We calculate the densities of states near the Fermi level of 9 crystals of space group P4/mmm with PBE, running FLEUR, and collect the results in this table. The calculations start from structures already relaxed with PBEsol. The formula alone fixes the mean atomic mass, so this column is not a calculated result.

| crystal | DOS within 0.2 eV of the Fermi level (states/eV per atom) | mean atomic mass (u) |
|---|---|---|
| Al3Cu | 0.29 | 36.1 |
| CoRuSi4 | 0.42 | 45.4 |
| BaSrNb2O6 | 0.24 | 50.7 |
| BaNa2BrN | 0.30 | 55.4 |
| Fe3Co | 0.65 | 56.6 |
| Ti2GaCu | 0.87 | 57.3 |
| SbAs | 0.47 | 98.3 |
| HfCo2W | 0.95 | 120.0 |
| NaYBi6 | 0.48 | 170.7 |

BaSrNb2O6 shows the lowest density of states near the Fermi level (0.24 states/eV per atom), while HfCo2W shows the highest (0.95 states/eV per atom). The mean atomic mass and the density of states near the Fermi level tend to rise together: a higher mean atomic mass usually comes with a higher density of states near the Fermi level. SbAs breaks the pattern relative to Fe3Co. Its mean atomic mass is higher (98.3 u against 56.6 u), while its density of states near the Fermi level is lower (0.47 states/eV per atom against 0.65 states/eV per atom). The mean density of states near the Fermi level is 0.67 states/eV per atom among the 3 crystals that contain cobalt and 0.44 states/eV per atom among the others.